Crystals that contain sulfur: densities of states near the Fermi level

The densities of states near the Fermi level given here for 9 crystals that contain sulfur are computed values. They come from PBEsol calculations carried out with FLEUR MaX-R8.1. The crystal structures were relaxed beforehand with PBE. The mean atomic mass is given for reference. It is obtained from the formula, not from the calculations.

| crystal | DOS within 0.2 eV of the Fermi level (states/eV per atom) | mean atomic mass (u) |
|---|---|---|
| MgSn3S4 (R-3m) | 0.03 | 63.6 |
| InAuS2 (C2/m) | 0.30 | 94.0 |
| AlTlSeS (P4/mmm) | 0.43 | 85.6 |
| GaTlSeS (P4/mmm) | 0.44 | 96.3 |
| YS (rock salt) | 0.46 | 60.5 |
| K4Cd2CS2 (P4/mmm) | 0.51 | 50.8 |
| Hg2TeS (R-3m) | 0.56 | 140.2 |
| Ga2TeS2 (I4/mmm) | 0.69 | 66.2 |
| Y2PTe2S (P-3m1) | 0.95 | 82.7 |

Of all crystals listed, Y2PTe2S has the highest density of states near the Fermi level (0.95 states/eV per atom). MgSn3S4 has the lowest density of states near the Fermi level (0.03 states/eV per atom). No clear trend links the density of states near the Fermi level to the mean atomic mass here. Averaged over the 3 crystals that contain tellurium, the density of states near the Fermi level is 0.73 states/eV per atom. Averaged over the rest, it is 0.36 states/eV per atom.